# Selenium vacancies and their maximum gap near the Fermi level and outward shift of the neighbours

In this section we compare 14 selenium vacancies. With PBE+D3(BJ) in VASP 6.6.1, we calculate their maximum gap near the Fermi level and outward shift of the neighbours, which the table lists.

| crystal | crystal structure | defect | max. gap near the Fermi level (eV) | mean outward shift of neighbours (Å) |
|---|---|---|---|---|
| Mo4Se3S5 | P3m1 | Se vacancy (site 1 of 3), cell of 35 atoms | 0.21 | −0.03 |
| SnSeS | P3m1 | Se vacancy (site 1 of 3), cell of 35 atoms | 0.22 | 0.01 |
| TeSe | P3_221 | Se vacancy, cell of 23 atoms | 0.23 | −1.16 |
| BiSb3Te3Se3 | R3m | Se vacancy (next to 6 Sb), cell of 29 atoms | 0.25 | −0.13 |
| Mo2Se3S | P3m1 | Se vacancy (site 2 of 3), cell of 23 atoms | 0.26 | −0.05 |
| Bi3SbTe4Se2 | R3m | Se vacancy (site 1 of 2), cell of 29 atoms | 0.26 | −0.13 |
| WMo3Se8 | P-6m2 | Se vacancy (site 3 of 4), cell of 35 atoms | 0.28 | −0.02 |
| Mo4Se7S | P3m1 | Se vacancy (site 6 of 7), cell of 35 atoms | 0.30 | −0.03 |
| WMo3Se4S4 | P3m1 | Se vacancy (site 3 of 4), cell of 35 atoms | 0.36 | −0.06 |
| Se5S | C2 | Se vacancy (site 3 of 3), cell of 35 atoms | 0.40 | −0.15 |
| WMoSe4 | P-6m2 | Se vacancy (next to 3 W), cell of 23 atoms | 0.55 | −0.08 |
| W2Mo2Se7S | P3m1 | Se vacancy (site 4 of 7), cell of 35 atoms | 0.61 | −0.08 |
| W3MoSe8 | P-6m2 | Se vacancy (site 3 of 4), cell of 35 atoms | 0.66 | −0.08 |
| Sb4Se3S3 | Pm | Se vacancy (site 2 of 6), cell of 39 atoms | 0.72 | −0.12 |

Of all the crystals here, the Se vacancy in SnSeS shows the largest outward shift of the neighbours, at 0.01 Å, while the Se vacancy in TeSe shows the smallest outward shift of the neighbours, at −1.16 Å. We find no clear connection between the outward shift of the neighbours and the maximum gap near the Fermi level of these crystals.